## Mean nearest-neighbour distance and density for crystals that contain tungsten

The table holds calculated mean nearest-neighbour distance and density. It covers 14 crystals that contain tungsten. The method is SevenNet-0, and the program is SevenNet 0.13.0. The mean atomic mass is not a result of the calculations. It follows from the formula.

```
crystal    structure  mean nearest-neighbour distance (Å)  mean atomic mass (u)  density (g/cm³)
HfWN2         P4/mmm                                2.223                 97.59           14.649
Hf2Ta3WC6         Cm                                2.228                 96.31           13.957
WMo3            Cmmm                                2.729                117.92           12.225
WMoC2           Pmm2                                2.198                 75.95           11.958
VW3Si4Ge4       Imm2                                2.623                 83.78            9.713
Cr2WMoN4        Pmm2                                2.112                 54.98            9.624
TiCr2WC2        P4mm                                1.962                 59.95            9.136
AlWB3             Cm                                2.021                 48.65            7.850
MgHgW2O8          P2                                1.936                 60.05            7.846
HfWTe8          P422                                2.865                138.31            7.444
Cr2WSi6         C222                                2.471                 50.70            6.703
W3MoO12         Pmm2                                1.868                 52.47            6.014
CsW2Se6        Fd-3m                                2.672                108.27            5.796
Ba2WTeO8         I-4                                1.997                 59.51            5.570
```

- The mean nearest-neighbour distance ranges from 1.868 Å for W3MoO12 to 2.865 Å for HfWTe8.
- A larger mean nearest-neighbour distance tends to go with a higher mean atomic mass.
- Compare Cr2WSi6 with MgHgW2O8. The mean nearest-neighbour distance of Cr2WSi6, 2.471 Å, is larger than the 1.936 Å of MgHgW2O8. The mean atomic mass of Cr2WSi6, 50.70 u, is lower than the 60.05 u of MgHgW2O8. This goes against the tendency.